### Results for sheets that contain antimony: effective hole mass and layer spacing

For 7 sheets that contain antimony, effective hole mass and layer spacing were calculated with PBE+D3(BJ) in GPAW. The table sums up what came out.

| crystal | form | hole mass (mₑ) | layer spacing (Å) |
|---|---|---|---|
| InBi2SbTe6 | 2 layers | 0.31 | 10.0304 |
| BiSbTe2Se | 3 layers | 0.69 | 9.8388 |
| Sb2Te2Se | 2 layers | 0.22 | 9.7752 |
| Bi2Sb2Te2Se3S | 2 layers | 0.76 | 9.6289 |
| Sb2TeSeS | 2 layers | 0.36 | 9.5159 |
| Sb2S3 | 2 layers | 0.82 | 9.0983 |
| BiSbSe2I2 | 2 layers | 2.49 | 6.7333 |

The largest layer spacing in the table belongs to InBi2SbTe6, at 10.0304 Å, and the smallest to BiSbSe2I2, at 6.7333 Å. Sorting by effective hole mass mostly sorts by layer spacing in reverse: crystals with a larger effective hole mass generally show a smaller layer spacing. InBi2SbTe6 goes against this: its effective hole mass is larger than that of Sb2Te2Se (0.31 mₑ against 0.22 mₑ), yet its layer spacing is larger (10.0304 Å against 9.7752 Å).